The following table gives change in volume per atom, substitution energy and distance to the site's neighbours for 7 antimony-doped crystals that contain silicon. Each value is a calculated one. The method is r2SCAN, and the program is the unnamed code.

```
crystal     crystal structure                      defect  change in volume (%)  substitution energy (eV)  mean distance to neighbours (Å)
FeSi                CsCl type  Sb-doped, cell of 32 atoms                   3.2                      4.17                             2.45
WSi2                   P6_222  Sb-doped, cell of 27 atoms                   3.0                      3.54                             2.72
Pd2Si                   P-62m  Sb-doped, cell of 27 atoms                   2.7                      0.68                             2.73
MoSi3C4                  P3m1  Sb-doped, cell of 32 atoms                   2.6                      3.41                             2.06
Mg2Si2AsP3                 C2  Sb-doped, cell of 32 atoms                   2.3                      1.15                             2.63
SiGeSnN4               P2_1/m  Sb-doped, cell of 28 atoms                   1.1                      2.32                             2.05
Si5Sn2                    R3m  Sb-doped, cell of 42 atoms                  -0.2                      0.66                             2.59
```

There is a trend between the change in volume per atom and the substitution energy. Crystals with a larger change in volume per atom mostly show a higher substitution energy. Sb-doped Pd2Si and Sb-doped SiGeSnN4 break the pattern. The change in volume per atom is 2.7 % for Sb-doped Pd2Si and 1.1 % for Sb-doped SiGeSnN4. The substitution energy is 0.68 eV for Sb-doped Pd2Si and 2.32 eV for Sb-doped SiGeSnN4, so that of Sb-doped Pd2Si is lower. The change in volume per atom ranges from -0.2 % for Sb-doped Si5Sn2 to 3.2 % for Sb-doped FeSi.

The energies are for neutral defects. Atoms are taken from or given to the pure elements.